Listed here are the lattice parameter b and lattice parameter c of 12 crystals of space group P2/c that contain oxygen, each value calculated with PBE in VASP.

```
crystal	b (Å)	c (Å)
TaAlO4	5.5162	4.9301
NiWO4	5.7128	4.9643
ZnWO4	5.8187	4.9784
FeWO4	5.7422	4.9911
PtWO4	6.0508	5.0501
VWO4	5.6695	5.0510
HfWO4	5.7735	5.0557
GeSnO4	5.6004	5.0632
NbInO4	5.8745	5.2019
TaInO4	5.8812	5.2259
LuNbO4	5.3906	5.2543
ZrGeO4	5.5019	5.7342
```

Knowing the lattice parameter c of a crystal in this table tells little about its lattice parameter b. No crystal here has a lattice parameter b above that of PtWO4 (6.0508 Å) or below that of LuNbO4 (5.3906 Å).